Calculated change in volume per atom and maximum atomic spin moment of point defects in crystals that contain molybdenum

The table below gives the change in volume per atom and maximum atomic spin moment of 8 point defects in crystals that contain molybdenum. All values come from r2SCAN+rVV10 calculations carried out in VASP 6.6.1.

<table>
<tr><th>crystal</th><th>crystal structure</th><th>defect</th><th>change in volume (%)</th><th>max. spin moment of an atom (μB)</th></tr>
<tr><td>W2Mo2Se7S</td><td>P3m1</td><td>Fe-doped, cell of 36 atoms</td><td>−0.09</td><td>2.9</td></tr>
<tr><td>WMoTe4</td><td>P-6m2</td><td>Fe-doped, cell of 24 atoms</td><td>0.15</td><td>2.7</td></tr>
<tr><td>Mo2Te2SeS</td><td>P3m1</td><td>Fe-doped, cell of 24 atoms</td><td>−0.38</td><td>2.6</td></tr>
<tr><td>NbMoSe3S</td><td>P3m1</td><td>Fe-doped, cell of 36 atoms</td><td>−0.70</td><td>2.2</td></tr>
<tr><td>MoO3</td><td>Pnma</td><td>25% Mn</td><td>−2.57</td><td>1.0</td></tr>
<tr><td>Mo2TeSe2S</td><td>P3m1</td><td>25% Cl</td><td>−0.32</td><td>0.9</td></tr>
<tr><td>Mo4Te4Se3S</td><td>P3m1</td><td>Ta-doped, cell of 48 atoms</td><td>0.51</td><td>0.2</td></tr>
<tr><td>TiMoTe2S2</td><td>P-6m2</td><td>W-doped, cell of 24 atoms</td><td>0.05</td><td>0.1</td></tr>
</table>

Knowing the change in volume per atom of a crystal in this table tells little about its maximum atomic spin moment.